## Band gap and electron affinity of films that contain zirconium, as calculated

Each row is one of 7 films that contain zirconium, and the columns give the band gap and electron affinity. The numbers are calculated, using LAK as implemented in VASP 6.6.1. The crystal structures were relaxed beforehand with PBEsol, and these calculations start from those structures.

| crystal | crystal structure | film | band gap (eV) | electron affinity (eV) |
|---|---|---|---|---|
| Li2ZrF6(10-10) | P-31m | 4.3 Å | 7.546 | 1.71 |
| ZrSiO4(110) | I4_1/amd | 9.4 Å | 4.821 | 3.41 |
| ZrO2(100) | P4_2/nmc | 7.2 Å | 4.081 | 2.14 |
| ZrHfO4(010) | Pmmn | 7.1 Å | 4.075 | 2.09 |
| ZrTiO4(010) | P2/c | 15.4 Å | 3.721 | 4.69 |
| ZrSiC2(11-20) | R3m | 9.9 Å | 1.017 | 2.75 |
| ZrHfSe4(100) | I-4m2 | 10.5 Å | 0.915 | 5.11 |

Roughly speaking, the crystals with the larger band gap are the ones with the smaller electron affinity, though there are exceptions. One pair that breaks the pattern is ZrSiO4(110) and ZrHfO4(010). The band gap of ZrSiO4(110) is 4.821 eV and that of ZrHfO4(010) is 4.075 eV, yet the electron affinity of ZrSiO4(110), 3.41 eV, is larger than the 2.09 eV of ZrHfO4(010). The electron affinity is largest for ZrHfSe4(100) (5.11 eV) and smallest for Li2ZrF6(10-10) (1.71 eV).